For 7 point defects in crystals that contain indium, I calculated substitution energy, change in volume per atom, distance to the site's neighbours and maximum gap near the Fermi level with PBE+D3(BJ) in the unnamed plane-wave code, and the table collects them.

```
crystal,crystal structure,defect,substitution energy (eV),change in volume (%),mean distance to neighbours (Å),max. gap near the Fermi level (eV)
Ga3InS4,P3m1,"Zn-doped, cell of 32 atoms",0.6,-2.23,2.3559,1.005
InSe,P6_3/mmc,"S-doped, cell of 32 atoms",-0.2,-0.63,2.5572,0.385
GaInTeSe,R3m,"Bi-doped, cell of 28 atoms",1.2,-0.20,2.7116,0.281
GaInSe2,Pm,"Cd-doped, cell of 32 atoms",0.8,0.35,2.6626,0.262
In4TeSeS2,P3m1,"Bi-doped, cell of 32 atoms",2.0,1.08,2.8898,0.228
GaIn2Se3,P1,"Sn-doped, cell of 36 atoms",1.2,1.38,2.7480,0.208
GaInS2,R3m,"Pb-doped, cell of 28 atoms",1.6,1.63,2.7081,0.481
```

For Zn-doped Ga3InS4 the distance to the site's neighbours is 2.3559 Å, the smallest in the set, whereas Bi-doped In4TeSeS2 reaches 2.8898 Å, the largest. There is a tendency for distance to the site's neighbours and substitution energy to rise together: where the distance to the site's neighbours is larger, the substitution energy is usually higher too. Not every crystal follows the trend. For Sn-doped GaIn2Se3 the distance to the site's neighbours is 2.7480 Å, larger than the 2.7081 Å of Pb-doped GaInS2, and still its substitution energy (1.2 eV) is lower than that of Pb-doped GaInS2 (1.6 eV).

The defects are neutral, and their energies are for atoms exchanged with the pure elements.